Listed here are 8 elemental crystals with their volume per atom and density. I obtained every value from BLYP calculations run in VASP 6.6.1.

| crystal | structure | volume per atom (Å³) | density (g/cm³) |
|---|---|---|---|
| In | C2/m | 31.1 | 6.13 |
| As | Pm-3n | 21.8 | 5.71 |
| Pt | hcp | 16.9 | 19.21 |
| Pt | Pm-3n | 17.4 | 18.65 |
| Cs | fcc | 124.0 | 1.78 |
| Na | fcc | 37.4 | 1.02 |
| Ba | Pm-3m | 67.5 | 3.38 |
| Al | Pm-3m | 21.7 | 2.07 |

I see a general tendency for the density to decrease as the volume per atom increases. In goes against this. Its volume per atom is larger than that of Al (31.1 Å³ against 21.7 Å³), yet its density is higher (6.13 g/cm³ against 2.07 g/cm³).

In is denser than Al even though its volume per atom is larger. The reason is that its atoms are heavier on average, 114.82 u against 26.98 u, and density is the mean atomic mass divided by the volume per atom. The density ranges from 1.02 g/cm³ for Na to 19.21 g/cm³ for Pt (hcp).